Worked example: band gap and volume per atom of crystals of space group P-4m2

For this exercise we take 6 crystals of space group P-4m2 and tabulate their band gap and volume per atom, values that were calculated with WC using Quantum ESPRESSO. The mean atomic mass is simply obtained from the formula of each crystal, not from the calculations.

| crystal | band gap (eV) | volume per atom (Å³) | mean atomic mass (u) |
|---|---|---|---|
| ZrTiSe4 | 0.00 | 22.032 | 76 |
| ZrTiO4 | 2.40 | 10.440 | 34 |
| LiAgSnSb2 | 0.00 | 27.050 | 95 |
| MgZnSe2 | 1.70 | 24.203 | 62 |
| AlInP2 | 1.48 | 22.757 | 51 |
| ZrTiS4 | 0.19 | 18.875 | 45 |

If we order the crystals by mean atomic mass, the band gap mostly decreases along the list, so a higher mean atomic mass tends to come with a smaller band gap. A case that runs against it is MgZnSe2, whose mean atomic mass of 62 u exceeds the 45 u of ZrTiS4, while its band gap of 1.70 eV is larger than the value for ZrTiS4, 0.19 eV. Along ZrTiO4 2.40 eV, ZrTiS4 0.19 eV, ZrTiSe4 0.00 eV, where only one element is exchanged for its heavier neighbour in the same group, the band gap goes down each time.

The band gaps here were calculated with WC, which usually gives values smaller than measured ones.